Calculated values of shear modulus and mean nearest-neighbour distance for 13 crystals of space group P4/mmm that contain tungsten follow. Method: MACE-MPA-0, program: MACE.

```
crystal    shear modulus (GPa)  mean nearest-neighbour distance (Å)
NiW                         91                               2.6497
TaWSi2                      58                               2.5015
Ta3Pt5W2                   128                               2.7866
NbW3C4                      48                               2.1463
CoPtW6                      64                               2.7355
ReWO6                      116                               1.8995
Ti2TaAlW4                   45                               2.7483
AlCo2W                     124                               2.4972
Ta2RuW                     116                               2.7791
Al5PtW2                     37                               2.7117
TaWSi2Ge2                  116                               2.6556
TaW2Mo                     122                               2.7702
Ta3Ru2W                     81                               2.7557
```

The mean nearest-neighbour distance is largest for Ta3Pt5W2 at 2.7866 Å and smallest for ReWO6 at 1.8995 Å. Sorting by mean nearest-neighbour distance gives no recognizable pattern in shear modulus.